# Surface energy and mean nearest-neighbour distance in a set of films that contain magnesium

The table lists 14 films that contain magnesium with their surface energy and mean nearest-neighbour distance, calculated with rigid-ion Morse in LAMMPS.

| crystal | crystal structure | film | surface energy (J/m²) | mean nearest-neighbour distance (Å) |
|---|---|---|---|---|
| MgO(110) | zinc blende | 9.6 Å | 1.3 | 1.9514 |
| SrMgO2(001) | Pnma | 11.4 Å | 1.2 | 2.0973 |
| MgGeO3(001) | Pnma | 7.4 Å | 1.9 | 1.8699 |
| MgTi2O5(001) | Cmcm | 10.0 Å | 1.4 | 1.8401 |
| Mg4ZnO5(110) | I4/mmm | 6.3 Å | 1.1 | 2.0993 |
| Mg2ZnO3(001) | Immm | 18.2 Å | 2.0 | 2.0755 |
| MgSnO3(0001) | R-3 | 14.3 Å | 1.0 | 2.0090 |
| Mg3Zn2O5(110) | I4/mmm | 6.4 Å | 1.1 | 2.0872 |
| MgNi2O3(10-10) | P-3m1 | 5.1 Å | 2.8 | 1.9198 |
| MgZn2O3(010) | Imm2 | 9.7 Å | 1.3 | 1.9331 |
| MgZn3O4(010) | Amm2 | 7.9 Å | 2.9 | 1.8937 |
| MgZnO2(11-20) | P3m1 | 9.9 Å | 1.3 | 1.9458 |
| MgZn4O5(110) | I4/mmm | 4.3 Å | 1.0 | 2.0784 |
| MgSiO3(001) | C2/m | 22.1 Å | 1.6 | 1.6825 |

Mg2ZnO3(001) and MgZn4O5(110) show that a similar mean nearest-neighbour distance need not mean a similar surface energy. The mean nearest-neighbour distances are 2.0755 Å and 2.0784 Å, the surface energies 2.0 J/m² and 1.0 J/m². The mean nearest-neighbour distance and the surface energy tend to move in opposite directions: a larger mean nearest-neighbour distance usually means a lower surface energy. Mg2ZnO3(001) and MgZn2O3(010) go against this tendency: Mg2ZnO3(001) has the larger mean nearest-neighbour distance (2.0755 Å against 1.9331 Å), yet its surface energy, 2.0 J/m², is higher than that of MgZn2O3(010), 1.3 J/m².